We report the volume per atom, lattice parameter c and density of states near the Fermi level of 8 crystals of the NiAs type that contain selenium. The values were obtained from PBE calculations in GPAW 26.7.0.

| crystal | volume per atom (Å³) | c (Å) | DOS within 0.2 eV of the Fermi level (states/eV per atom) |
|---|---|---|---|
| FeSe | 16.06 | 5.0348 | 1.10 |
| CoSe | 14.68 | 5.2130 | 1.01 |
| TiSe | 17.23 | 6.8214 | 0.62 |
| VSe | 17.81 | 5.8165 | 0.75 |
| CdSe | 23.83 | 6.6840 | 0.02 |
| TlSe | 28.22 | 7.4291 | 0.36 |
| CuSe | 17.30 | 5.3271 | 0.64 |
| NiSe | 15.49 | 5.2163 | 0.66 |

A higher density of states near the Fermi level generally goes with a smaller lattice parameter c, although not in every case. TiSe and CdSe run against this tendency. TiSe has the higher density of states near the Fermi level of the two (0.62 states/eV per atom against 0.02 states/eV per atom), yet its lattice parameter c is larger (6.8214 Å against 6.6840 Å).